## Computed density and effective hole mass for a set of crystals of space group C2/m

Each row gives the calculated density and effective hole mass for one of 10 crystals of space group C2/m. The calculations used PBEsol, run in VASP. Some of these crystals exist only on paper. Calculations of this kind do not show which of them can be made.

| crystal | density (g/cm³) | hole mass (mₑ) |
|---|---|---|
| InAlN2 | 6.7 | 0.577 |
| Li3La2YO6 | 4.0 | 2.284 |
| La2YAu3O6 | 8.1 | 1.334 |
| LiFeS2O8 | 3.1 | 1.707 |
| Li2YBiS4 | 4.5 | 0.910 |
| YCO | 4.7 | 2.293 |
| YAlGa2N4 | 6.0 | 0.598 |
| Sc2AlGaInN5 | 5.9 | 0.665 |
| Si2GeSnO8 | 5.6 | 1.321 |
| Na3Sc2InS6 | 3.2 | 0.504 |

No crystal in the table exceeds the density of La2YAu3O6, which is 8.1 g/cm³. None falls below that of LiFeS2O8, which is 3.1 g/cm³. Sorting by density gives no consistent order in effective hole mass. Averaged over the 3 crystals that contain sulfur, the density is 3.6 g/cm³. The remaining crystals average 5.9 g/cm³.